Table of maximum zone-centre phonon frequency without LO shift and onset of strong absorption for crystals that contain silicon

Calculations with PBEsol in GPAW 26.7.0 were carried out for 6 crystals that contain silicon, and the resulting maximum zone-centre phonon frequency without LO shift and onset of strong absorption are collected below.

\begin{tabular}{lrrr}
\hline
crystal & structure & max. phonon at Γ, no LO shift (cm⁻¹) & onset of absorption above 10 per μm (eV) \\
\hline
MoSi2 & P6\_222 & 416.40 & 1.232 \\
CdCu2SiTe4 & I-42m & 351.67 & 1.361 \\
Mg2Si & antifluorite & 282.35 & 1.942 \\
SiC & P3m1 & 922.60 & 4.493 \\
SiC & zinc blende & 787.83 & 4.567 \\
SiO2 & P3\_221 & 1131.15 & 7.435 \\
\hline
\end{tabular}

A general tendency is seen: as the maximum zone-centre phonon frequency without LO shift becomes higher, the onset of strong absorption mostly becomes higher too. One departure from this is found for MoSi2 compared with Mg2Si. The maximum zone-centre phonon frequency without LO shift is higher for MoSi2 (416.40 cm⁻¹ against 282.35 cm⁻¹), but the onset of strong absorption is lower (1.232 eV against 1.942 eV). The onset of strong absorption is highest for SiO2, with 7.435 eV, and lowest for MoSi2, with 1.232 eV.